## Computed lattice parameter a and formation energy for crystals of space group Fm-3c that contain iron

Calculations with PBE in VASP have now been completed for 7 crystals of space group Fm-3c that contain iron, and the table presents the resulting lattice parameter a and formation energy. Unlike the other columns, the mean atomic mass was not calculated but derived from the formula.

| crystal | a (Å) | formation energy (eV/atom) | mean atomic mass (u) |
|---|---|---|---|
| CsZnFe12 | 11.768 | 0.47 | 62.0 |
| SrMn12Fe | 11.189 | 0.23 | 57.3 |
| Li12DyFe | 12.945 | 0.18 | 21.5 |
| LaMn12Fe | 11.194 | 0.12 | 61.0 |
| TmMn12Fe | 11.080 | 0.05 | 63.1 |
| DyBeFe12 | 11.300 | 0.02 | 60.1 |
| DyFeCu12 | 11.533 | -0.01 | 70.1 |

Within this set of crystals, the lattice parameter a gives no reliable indication of the mean atomic mass.